## Computed density and mean nearest-neighbour distance for a set of crystals that contain oxygen

For 14 crystals that contain oxygen, we report the density and mean nearest-neighbour distance as obtained from calculations with PET-OMat-S+D3(BJ), run in UPET. No calculation is needed for the mean atomic mass, which is obtained from the composition given by the formula.

```
crystal           structure  mean atomic mass (u)  density (g/cm³)  mean nearest-neighbour distance (Å)
Sn3PbO4                Amm2                 78.42             7.34                                2.223
ZrHfO4               P2_1/c                 55.62             7.27                                2.089
Hf3VO8                   Cm                 59.53             7.12                                1.943
SnO                    Cmce                 67.35             6.60                                2.165
ZrGeO4               I4_1/a                 37.98             5.96                                1.848
Sc2AlBiO6                R3                 42.19             5.85                                2.011
ScAlIn2O6                Cm                 39.76             5.52                                1.989
SrTiO3     cubic perovskite                 36.70             5.07                                2.120
Li2NbAsO6                R3                 27.77             4.47                                1.911
ZrTiO4                I-4m2                 33.85             4.35                                1.991
YVO4               I4_1/amd                 33.97             4.18                                1.828
HfSi2O6                C222                 36.74             3.59                                1.659
AlHO2                Pmn2_1                 15.00             3.50                                1.364
Si2GeO6                C222                 24.98             2.82                                1.633
```

Looking at the mean atomic mass and the density side by side, the two tend to increase together: a higher mean atomic mass mostly comes with a higher density. An example that runs the other way is HfSi2O6, whose mean atomic mass of 36.74 u is higher than the 27.77 u of Li2NbAsO6, while its density, 3.59 g/cm³, is lower than the 4.47 g/cm³ found for Li2NbAsO6. The atoms of HfSi2O6 occupy more room than those of Li2NbAsO6, at 17.0 Å³ against 10.3 Å³ per atom. This is the entire reason why HfSi2O6 is the less dense crystal even though its atoms are heavier, because density is the mean atomic mass divided by the volume per atom. Among the crystals listed, the highest density belongs to Sn3PbO4 (7.34 g/cm³) and the lowest density to Si2GeO6 (2.82 g/cm³).